Crystals of four elements compared by refractive index at 589 nm, extinction coefficient at 193 nm and minimum direct gap

For 9 crystals of four elements, the refractive index at 589 nm, extinction coefficient at 193 nm and minimum direct gap below were calculated with mTASK in VASP 6.6.1. The structures had been relaxed beforehand with a different method, r2SCAN.

```
crystal      structure  refractive index at 589 nm  extinction coefficient at 193 nm  minimum direct gap (eV)
SrCaSn2O6       P4/mmm                        1.78                             0.180                    3.151
SrCaZr2O6       P4/mmm                        1.88                             0.356                    4.962
Ga2TeSeS            Cc                        2.40                             1.478                    3.174
CaMg2PN         P4/mmm                        2.75                             1.879                    1.718
CaMg2AsN        P4/mmm                        2.86                             1.856                    1.442
Sc2In2P3F3          C2                        2.91                             1.518                    1.605
CaMg2SbN        P4/mmm                        3.00                             2.246                    1.250
CaMg2BiN        P4/mmm                        3.14                             2.154                    0.872
Sc2In2Sb3F3         C2                        3.52                             1.487                    0.401
```

At 3.52, the refractive index at 589 nm of Sc2In2Sb3F3 is the highest. At 1.78, that of SrCaSn2O6 is the lowest. As a tendency, the minimum direct gap is smaller where the refractive index at 589 nm is higher.

An exception: SrCaZr2O6 has a higher refractive index at 589 nm than SrCaSn2O6 (1.88 against 1.78), and still its minimum direct gap of 4.962 eV is larger than that of SrCaSn2O6, 3.151 eV. The refractive index at 589 nm grows at every step along CaMg2PN 2.75, CaMg2AsN 2.86, CaMg2SbN 3.00, CaMg2BiN 3.14, where one element moves down its group.